Point defects in crystals that contain tantalum, defect formation energy, maximum shift of a host atom and density of states near the Fermi level

The table holds the defect formation energy, maximum shift of a host atom and density of states near the Fermi level of 8 point defects in crystals that contain tantalum. All values are my own calculations with PBEsol, run in VASP.

```
crystal    crystal structure                                      defect  defect formation energy (eV)  max. shift of a host atom (Å)  DOS within 0.4 eV of the Fermi level (states/eV per atom)
TiTaNb2C2               P3m1         Nb-on-Ta antisite, cell of 24 atoms                          0.15                            0.0                                                        0.6
HfTaSi2                 R-3m           Si interstitial, cell of 29 atoms                          0.79                            0.9                                                        0.5
TaC                   P6_3mc  Ta vacancy (site 2 of 3), cell of 35 atoms                          4.68                            0.4                                                        0.4
TaCrMo2N4              P-6m2                Cr vacancy, cell of 31 atoms                          2.06                            0.2                                                        0.4
Ta3Nb2C5                C2/m         Ta-on-Nb antisite, cell of 30 atoms                         -0.04                            0.0                                                        0.3
TaW2N3                   R32                Ta vacancy, cell of 23 atoms                         -0.02                            0.1                                                        0.3
TiTaSi4                 Amm2  Si vacancy (site 4 of 4), cell of 29 atoms                          0.41                            0.2                                                        0.3
TaNbIn2N4              P-6m2            C interstitial, cell of 33 atoms                          3.73                            0.7                                                        0.1
```

On the whole, the defect formation energy is higher where the maximum shift of a host atom is larger. An exception I find is the Si interstitial in HfTaSi2, whose maximum shift of a host atom (0.9 Å) is larger than that of the Ta vacancy in TaC (0.4 Å) while its defect formation energy (0.79 eV) is lower than that of the Ta vacancy in TaC (4.68 eV). I get a mean maximum shift of a host atom of 0.1 Å for the 3 crystals that contain carbon and 0.4 Å for the remaining ones. For the defect energies I assume neutral defects and atoms exchanged with the pure elements.